Data set: densities of states near the Fermi level of crystals that contain carbon

FLEUR MaX-R8.1 was used with PBEsol to calculate the densities of states near the Fermi level of the 9 crystals that contain carbon tabulated below. Structures were taken as relaxed with PBE prior to the calculations reported here. Please note that the mean atomic mass is fixed by the formula alone and is not one of the calculated quantities.

| crystal | structure | DOS within 0.2 eV of the Fermi level (states/eV per atom) | mean atomic mass (u) |
|---|---|---|---|
| HfWC2 | R-3m | 0.28 | 97 |
| Hf2CN | P-3m1 | 0.30 | 96 |
| In2TeC | R-3m | 0.35 | 92 |
| TiTaSiC | R3m | 0.59 | 67 |
| TaVC2 | P4/mmm | 0.51 | 64 |
| HfSi2C3 | P3m1 | 0.27 | 45 |
| ZrTi2VC4 | Pmmm | 0.32 | 36 |
| MgAl2GeC | P3m1 | 0.21 | 33 |
| V5C2N3 | R-3m | 0.74 | 32 |

Across the set, density of states near the Fermi level ranges from 0.21 states/eV per atom for MgAl2GeC to 0.74 states/eV per atom for V5C2N3. No consistent link between density of states near the Fermi level and mean atomic mass is apparent in these data. Taking only the 3 crystals that contain vanadium, the mean density of states near the Fermi level comes to 0.52 states/eV per atom. The other crystals give a mean of 0.33 states/eV per atom.